Band gaps of crystals of space group Cmc2_1

For 13 crystals of space group Cmc2_1, the table gives the band gaps as G0W0@PBE calculations in VASP yield them. The structures we use had previously been relaxed with a different method, PBEsol. The formula alone determines the mean atomic mass, so this column is not a calculated result.

\begin{tabular}{lrr}
\hline
crystal & band gap (eV) & mean atomic mass (u) \\
\hline
Cs2Se3 & 1.76 & 101 \\
Ga3AsP2 & 1.84 & 58 \\
SiSn2C3 & 2.94 & 50 \\
RbKS3 & 3.05 & 44 \\
Al3As2P & 2.47 & 44 \\
Ga2O3 & 4.69 & 37 \\
YAl2N3 & 3.51 & 31 \\
Ti2N2O & 3.53 & 28 \\
Sc2AlN3 & 1.99 & 26 \\
Al2O3 & 7.09 & 20 \\
Na2SiO3 & 6.76 & 20 \\
NaSi2N3 & 6.06 & 20 \\
LiSi2N3 & 6.74 & 18 \\
\hline
\end{tabular}

Al2O3 has the largest band gap in the table, 7.09 eV, and Cs2Se3 the smallest, 1.76 eV. The mean atomic mass and the band gap mostly move in opposite directions in this table.

One exception involves RbKS3 and Sc2AlN3. Although RbKS3 has the higher mean atomic mass, with 44 u against 26 u, its band gap of 3.05 eV is larger than that of Sc2AlN3, 1.99 eV. Averaged over the 4 crystals that contain silicon, the band gap comes to 5.62 eV, compared with 3.33 eV for the rest.